Below are 7 tungsten vacancies with their outward shift of the neighbours, maximum shift of a host atom and defect formation energy, as calculated using MACE with MACE-MPA-0.

```
crystal   crystal structure                                                               defect  mean outward shift of neighbours (Å)  max. shift of a host atom (Å)  defect formation energy (eV)
NbW2Mo2                I4mm                            W vacancy (8-fold site), cell of 24 atoms                                -0.010                           0.02                         3.569
TaWSi4                 Cmmm                                          W vacancy, cell of 35 atoms                                -0.013                           0.03                         3.186
WC                  WC type  W vacancy, −3% biaxial strain in the (0001) plane, cell of 35 atoms                                 0.038                           0.09                         4.377
W2B                  I4/mcm                                          W vacancy, cell of 23 atoms                                -0.034                           0.10                         2.942
NbWSe2S2                  –                                   W vacancy, sheet, cell of 35 atoms                                 0.043                           0.11                         3.761
WAs2                   C2/m                                          W vacancy, cell of 35 atoms                                -0.030                           0.14                         0.971
WTe2                      –                                   W vacancy, sheet, cell of 35 atoms                                -0.103                           0.24                         0.141
```

As a general tendency, a larger outward shift of the neighbours goes with a higher defect formation energy in this table. Against the tendency, the W vacancy in NbWSe2S2 shows a larger outward shift of the neighbours than the W vacancy in WC (0.043 Å vs. 0.038 Å), while its defect formation energy is lower (3.761 eV vs. 4.377 eV).